Listed here are 12 crystals that contain silver, each with its density of states near the Fermi level and Fermi velocity as calculated in Quantum ESPRESSO 7.5 at the PBE level.

```
crystal,structure,DOS within 0.2 eV of the Fermi level (states/eV per atom),mean Fermi velocity (×10⁵ m/s)
TiAg,WC type,1.40,2.55
LaMgAg2,Heusler,0.93,4.01
TiAlCoAg,P4mm,0.86,2.77
AgW2,CdI2 type,0.80,4.15
TiAl2Ag,I-4m2,0.78,3.75
Ta2Ag,CdI2 type,0.76,4.78
MnGaNiAg,P4mm,0.61,3.65
AgPt,WC type,0.43,8.31
HfAgS2,R3m,0.41,4.89
In2Ag,R-3m,0.40,10.83
Li2TlAg,Heusler,0.32,10.63
AgAu,NiAs type,0.28,8.20
```

The density of states near the Fermi level and the Fermi velocity broadly move in opposite directions here, with a higher density of states near the Fermi level typically paired with a lower Fermi velocity. The tendency does not hold for AgW2 and MnGaNiAg. Although the density of states near the Fermi level of AgW2 is higher (0.80 states/eV per atom against 0.61 states/eV per atom), its Fermi velocity is higher than that of MnGaNiAg (4.15 ×10⁵ m/s against 3.65 ×10⁵ m/s). The density of states near the Fermi level ranges from 0.28 states/eV per atom for AgAu up to 1.40 states/eV per atom for TiAg. If we separate out the 3 crystals that contain titanium, their mean density of states near the Fermi level is 1.01 states/eV per atom, against 0.55 states/eV per atom for the remainder of the table.